This table holds the volume per atom and density of 10 crystals of space group I4/mmm, calculated with SevenNet-0 in SevenNet. The mean atomic mass needs no calculation beyond the formula itself.

```
crystal   mean atomic mass (u)  volume per atom (Å³)  density (g/cm³)
Zr2HfO6                     51                 11.21             7.52
Al3Cu4                      48                 13.14             6.05
LaCo2B2                     56                 13.23             6.99
Sb2SeO2                     71                 17.29             6.81
LaCo2As2                    81                 17.44             7.74
SiO2                        20                 17.82             1.87
Zr2Ag                       97                 21.65             7.42
BaPd2As2                   100                 21.79             7.62
BaZn2As2                    84                 23.57             5.89
ZnSn2Se3                    90                 25.52             5.85
```

On the whole, the volume per atom is larger where the mean atomic mass is higher. An exception is LaCo2B2: its mean atomic mass is higher than that of SiO2 (56 u against 20 u), yet its volume per atom is smaller (13.23 Å³ against 17.82 Å³). ZnSn2Se3 has the largest volume per atom in the table, 25.52 Å³, and Zr2HfO6 has the smallest volume per atom, 11.21 Å³.